Calculated volume per atom and shear modulus for crystals of space group R-3m

For 16 crystals of space group R-3m, PBE calculations in the unnamed plane-wave code yield the volume per atom and shear modulus shown in the table.

```
crystal      volume per atom (Å³)  shear modulus (GPa)
GaAlN2                       9.08                164.6
Ge2B13                       9.35                105.5
MgZnO2                       9.88                 74.7
RuMoN2                       9.95                 76.3
MgZn3O4                     10.02                 67.6
Sc3GaN4                     11.04                113.5
Zr3Ta2C5                    12.23                191.0
CoPtSi4                     14.51                 48.7
CsTe2O6                     16.40                 65.9
LiAg3O2                     16.74                  6.6
ZnNiSe2                     17.39                 30.5
RbKSn2O3                    23.71                 19.1
NbSn3S8                     24.20                 19.9
MgPb                        26.94                 13.8
LiBiTe2                     30.00                 17.6
Cs4TiGeCl12                 33.07                  4.3
```

The volume per atom and the shear modulus mostly move in opposite directions across the table. Compare Zr3Ta2C5 and MgZnO2. The volume per atom of Zr3Ta2C5 is larger, 12.23 Å³ against 9.88 Å³, yet its shear modulus of 191.0 GPa is higher than the 74.7 GPa of MgZnO2. At 191.0 GPa, the shear modulus of Zr3Ta2C5 is the highest in the set. Cs4TiGeCl12 has the lowest, 4.3 GPa. Splitting the table, the 3 crystals that contain nitrogen give a mean shear modulus of 118.1 GPa, the remaining ones 51.2 GPa.